**Surface energy and mean nearest-neighbour distance across a set of films with (0001) faces that contain cobalt**

For 7 films with (0001) faces that contain cobalt, we calculated the surface energy and mean nearest-neighbour distance with MEAM in LAMMPS, and the results are listed in the table.

```json
[
  {"crystal": "CoCu2(0001)", "crystal structure": "P-3m1", "film": "19.0 Å", "surface energy (J/m²)": 1.24, "mean nearest-neighbour distance (Å)": 2.5245},
  {"crystal": "CoNi2(0001)", "crystal structure": "CdI2 type", "film": "18.0 Å", "surface energy (J/m²)": 1.58, "mean nearest-neighbour distance (Å)": 2.4722},
  {"crystal": "CoNi3(0001)", "crystal structure": "P6_3/mmc", "film": "6.0 Å", "surface energy (J/m²)": 1.61, "mean nearest-neighbour distance (Å)": 2.4644},
  {"crystal": "FeCo2(0001)", "crystal structure": "CdI2 type", "film": "6.2 Å", "surface energy (J/m²)": 1.96, "mean nearest-neighbour distance (Å)": 2.5075},
  {"crystal": "Co(0001)", "crystal structure": "P6_3/mmc", "film": "6.0 Å", "surface energy (J/m²)": 2.10, "mean nearest-neighbour distance (Å)": 2.4566},
  {"crystal": "Fe4CoNi2(0001)", "crystal structure": "R-3m", "film": "5.7 Å", "surface energy (J/m²)": 2.29, "mean nearest-neighbour distance (Å)": 2.3811},
  {"crystal": "Fe4Co(0001)", "crystal structure": "R-3m", "film": "4.1 Å", "surface energy (J/m²)": 2.81, "mean nearest-neighbour distance (Å)": 2.3627}
]
```

The mean nearest-neighbour distance runs from 2.3627 Å for Fe4Co(0001) up to 2.5245 Å for CoCu2(0001). A larger mean nearest-neighbour distance usually goes with a lower surface energy in this table. This is a tendency, and it has exceptions. The tendency does not hold everywhere. Take FeCo2(0001) and CoNi2(0001): FeCo2(0001) has the larger mean nearest-neighbour distance, 2.5075 Å against 2.4722 Å, but its surface energy of 1.96 J/m² is higher than the 1.58 J/m² of CoNi2(0001).